Formation energy and volume per atom across crystals that contain oxygen

Here are 10 crystals that contain oxygen with their formation energy and volume per atom. The values come from PBE+U calculations run in VASP. Mean atomic mass is listed for reference. It follows from the formula.

```
crystal	structure	formation energy (eV/atom)	mean atomic mass (u)	volume per atom (Å³)
CsLaMnO4	P4/nmm	-2.534	56	16.4
Sr5V3Co2O14	P-3m1	-2.691	39	13.8
NaCr3O6	Cc	-2.102	27	13.0
Cs3V3B2O12	P-62m	-2.282	38	12.9
Y2Mn3Sb3O14	C2/m	-2.479	42	12.4
Mn2Tl2O7	Fd-3m	-1.488	57	11.6
Na3Cr6Ag2O12	P-1	-1.971	34	11.6
SrMn3Ir4O12	Im-3	-1.610	61	11.3
CrGa2O5	Cmcm	-2.110	34	11.3
Cr3Co2O8	P6_3mc	-1.822	31	10.3
```

Of all the crystals here, Cr3Co2O8 has the smallest volume per atom, 10.3 Å³, and CsLaMnO4 the largest, 16.4 Å³. Volume per atom and formation energy tend to move in opposite directions here. The crystals with a larger volume per atom mostly show a lower formation energy. NaCr3O6 and Y2Mn3Sb3O14 go against this. NaCr3O6 has the larger volume per atom of the two (13.0 Å³ against 12.4 Å³), yet its formation energy is higher: −2.102 eV/atom against −2.479 eV/atom. Averaged over the 4 crystals that contain chromium, the volume per atom is 11.6 Å³. For the rest it is 13.1 Å³.